**A table of maximum atomic spin moment, band gap on the k-point mesh and volume per atom for crystals that contain vanadium**

We calculated the maximum atomic spin moment, band gap on the k-point mesh and volume per atom of 11 crystals that contain vanadium with PBE+U in VASP, and the results are listed below. Zero stands for any gap under 0.1 eV.

| crystal | max. spin moment of an atom (μB) | gap on the k-point mesh (eV) | volume per atom (Å³) |
|---|---|---|---|
| VTl3F7 (Cm) | 1.0 | 1.8 | 20.53 |
| SrVTlF6 (P-31c) | 1.9 | 2.4 | 17.64 |
| BaV3CoO8 (R-3m) | 2.7 | 1.4 | 15.17 |
| VMnBiO5 (P-1) | 4.6 | 2.1 | 14.99 |
| Sr5V3Fe2O14 (P-3m1) | 3.7 | 1.6 | 14.12 |
| Sr3VCuO6 (R-3c) | 0.0 | 0.7 | 13.74 |
| NaV2O5 (Pmn2_1) | 1.0 | 1.4 | 13.42 |
| Ba4NaV3O12 (Im-3m) | 0.0 | 1.6 | 13.34 |
| La4MgV3O12 (P-1) | 1.9 | 1.0 | 12.52 |
| Ca2V2CrO8 (C2/m) | 2.9 | 0.5 | 12.33 |
| V3AlAgO8 (Cm) | 1.1 | 0.9 | 11.02 |

A larger volume per atom mostly goes with a larger band gap on the k-point mesh here, although the trend is not strict. Not all crystals follow this pattern. The volume per atom is larger for BaV3CoO8 (15.17 Å³) than for Sr5V3Fe2O14 (14.12 Å³), whereas the band gap on the k-point mesh of BaV3CoO8 (1.4 eV) is smaller than that of Sr5V3Fe2O14 (1.6 eV). Looking down the band gap on the k-point mesh column, the largest value belongs to SrVTlF6 (2.4 eV) and the smallest to Ca2V2CrO8 (0.5 eV).